The table below lists the elastic constant C33, minimum optical phonon frequency, elastic constant C44 and transverse speed of sound of 13 crystals of space group R-3m, all calculated with PET-OMat-S in UPET.

```
crystal,C33 (GPa),min. optical phonon at Γ (cm⁻¹),C44 (GPa),transverse speed of sound (km/s)
Cu4GeTe5,94,-38.4,36.2,1.79
In2Co3Te2,106,-25.6,49.3,2.21
In2TeS,54,15.6,13.4,1.46
Cu6Au,215,37.0,37.7,1.94
CdSnS2,83,48.6,23.6,2.04
NiRu3Si8,239,59.6,41.5,2.28
NiCu2Ag,220,62.7,39.3,2.25
Ca2PBr,54,65.4,16.3,2.68
IrRuSi4,255,73.1,41.6,2.55
Ca2PCl,52,79.1,15.3,2.91
HfTi2V2N5,419,95.1,172.3,4.31
SiGe5N8,549,147.2,152.4,5.43
ScVAs2,138,162.6,73.9,2.79
```

One trend stands out: when the minimum optical phonon frequency is higher, the transverse speed of sound is in most cases higher too. Exceptions do occur, such as Cu6Au compared with In2Co3Te2. With 37.0 cm⁻¹ against −25.6 cm⁻¹, Cu6Au has the higher minimum optical phonon frequency, but its transverse speed of sound (1.94 km/s) is lower than that of In2Co3Te2 (2.21 km/s).

Another counterexample comes from ScVAs2 and HfTi2V2N5. If you look at the minimum optical phonon frequency, ScVAs2 has the higher value (162.6 cm⁻¹ against 95.1 cm⁻¹). Now look at the transverse speed of sound. Here ScVAs2 has 2.79 km/s and HfTi2V2N5 has 4.31 km/s, so the transverse speed of sound of ScVAs2 is lower than that of HfTi2V2N5. If we average separately, the 3 crystals that contain tellurium reach a mean minimum optical phonon frequency of −16.1 cm⁻¹, and the rest reach 83.0 cm⁻¹. Here is a simple rule for reading the table: a negative phonon frequency is really an imaginary one. If such a value appears, the structure is not stable in this form.